The table lists 9 films that contain manganese with their maximum atomic spin moment and density of states near the Fermi level. We calculate all values with PBE in VASP. The geometries are those relaxed with PBEsol, not with the method used for the values.

\begin{tabular}{lrrrr}
\hline
crystal & crystal structure & film & max. spin moment of an atom (μB) & DOS within 0.2 eV of the Fermi level (states/eV per atom) \\
\hline
MnAl2B6(10-11) & – & 12 Å, Mn at the surface & 3.00 & 0.280 \\
MnPtAs(110) & half-Heusler & 8.4 Å & 3.90 & 0.380 \\
MnFe2Ni3B6(010) & – & 9 Å, Mn at the surface & 2.05 & 0.439 \\
LiMnAs(100) & P4/nmm & 7.6 Å & 2.95 & 0.501 \\
MnSi(001) & P2\_13 & 4.5 Å & 2.77 & 0.629 \\
MnNi2Sn(110) & Heusler & 8.4 Å & 3.78 & 0.637 \\
Mn3CrTe4(10-10) & P-3m1 & 10.7 Å & 3.79 & 0.685 \\
MnGaNi2(100) & – & 8 Å, Mn at the surface & 3.83 & 0.740 \\
Mn3AsP2(100) & – & 8 Å, As at the surface & 2.46 & 0.774 \\
\hline
\end{tabular}

The density of states near the Fermi level neither rises nor falls in any clear way with the maximum atomic spin moment here. The maximum atomic spin moment of MnAl2B6(10-11) is 3.00 μB. The maximum atomic spin moment of LiMnAs(100) is 2.95 μB, nearly the same. Yet the density of states near the Fermi level is 0.280 states/eV per atom for MnAl2B6(10-11) and 0.501 states/eV per atom for LiMnAs(100).